The table lists minimum direct gaps for 11 crystals that contain oxygen, calculated at the PBE level with PySCF 2.15.1. The underlying crystal structures were obtained by relaxation with LDA. The mean atomic mass requires no calculation beyond the formula.

| crystal | structure | minimum direct gap (eV) | mean atomic mass (u) |
|---|---|---|---|
| TiO2 | Fd-3m | 3.37 | 26.6 |
| GeO2 | Fd-3m | 2.95 | 34.9 |
| Ga2O3 | P-3m1 | 2.39 | 37.5 |
| TiSnO3 | cubic perovskite | 1.01 | 42.9 |
| SrCaSn2O6 | Imm2 | 2.44 | 46.1 |
| HfGeO4 | Cmmm | 1.70 | 52.5 |
| SrCaHf2O6 | P4/mmm | 4.25 | 58.1 |
| HfSnO4 | Cmmm | 2.44 | 60.2 |
| PbTiO3 | cubic perovskite | 1.45 | 60.6 |
| NbAlPb2O6 | P4/mmm | 0.66 | 63.0 |
| La2O3 | P-3m1 | 3.95 | 65.2 |

Across the table, the minimum direct gap gives little indication of the mean atomic mass.